# Crystals of space group Imm2: band gaps

Below you'll find the band gaps of 7 crystals of space group Imm2. Everything was calculated in CP2K 2026.2 at the PBE level. The atomic positions and cells were relaxed with r2SCAN first. The mean atomic mass is fixed by the formula alone and isn't an output of the calculations.

```
crystal   mean atomic mass (u)  band gap (eV)
Al2BAsP2                    34          1.028
CaGe6N8                     39          2.996
SrGe6N8                     42          2.978
BaGe6N8                     46          2.992
W2SiGeO8                    50          0.262
Ta3NbN4                     86          0.000
GeSn                        96          0.000
```

Crystals with a higher mean atomic mass mostly have a smaller band gap. BaGe6N8 and Al2BAsP2 don't follow the trend. The mean atomic mass of BaGe6N8 is 46 u, that of Al2BAsP2 34 u, yet BaGe6N8 has the larger band gap: 2.992 eV against 1.028 eV. Of the crystals listed, 4 contain nitrogen. Their band gap averages 2.242 eV, against 0.430 eV for the remaining ones.

Keep in mind that PBE tends to give band gaps that are smaller than the measured values.